The following table contains calculated values of the substitution energy and distance to the site's neighbours for 8 point defects in crystals that contain zinc. The calculations were carried out in VASP with rev-vdW-DF2.

```
crystal    crystal structure                      defect  substitution energy (eV)  mean distance to neighbours (Å)
MgZnCl4                P-4m2  Li-doped, cell of 24 atoms                      2.86                           2.3315
ZnSnPb2O5               P3m1  Cl-doped, cell of 36 atoms                      1.87                           2.8093
ZnPb2O3                 P4mm  Al-doped, cell of 24 atoms                     −1.75                           1.8683
ZnSnTeSe                P3m1  Cu-doped, cell of 32 atoms                      1.12                           2.5250
Zn3In2S6                P3m1  Li-doped, cell of 33 atoms                     −1.03                           2.3797
ZnSnS2                  R-3m  As-doped, cell of 32 atoms                      1.46                           2.3702
ZnCdHgS3                  C2  Ga-doped, cell of 24 atoms                      0.70                           2.3406
ZnPbS2                   R3m  Br-doped, cell of 28 atoms                      0.14                           2.7350
```

The substitution energy ranges from −1.75 eV for Al-doped ZnPb2O3 to 2.86 eV for Li-doped MgZnCl4. In this set of crystals, the substitution energy shows no clear dependence on the distance to the site's neighbours.